## Crystals of space group I4_1/amd, calculated minimum optical phonon frequency and band gap

For 10 crystals of space group I4_1/amd, the minimum optical phonon frequency and band gap were calculated with HSE06 using the unnamed plane-wave code. The results are given below.

| crystal | min. optical phonon at Γ (cm⁻¹) | band gap (eV) |
|---|---|---|
| Ti2N | 226.60 | 0.0 |
| HfSiO4 | 150.98 | 7.2 |
| ZrSiO4 | 146.42 | 6.5 |
| LaSi2 | 107.34 | 0.0 |
| LuVO4 | 105.55 | 4.6 |
| LaGe2 | 64.27 | 0.0 |
| LaGa2 | 60.96 | 0.0 |
| BaCu2O2 | 59.34 | 2.6 |
| Sn | 47.35 | 0.0 |
| SrAg2S2 | 20.44 | 3.1 |

The band gap and the minimum optical phonon frequency show no clear relation in this table. The minimum optical phonon frequency ranges from 20.44 cm⁻¹ for SrAg2S2 to 226.60 cm⁻¹ for Ti2N.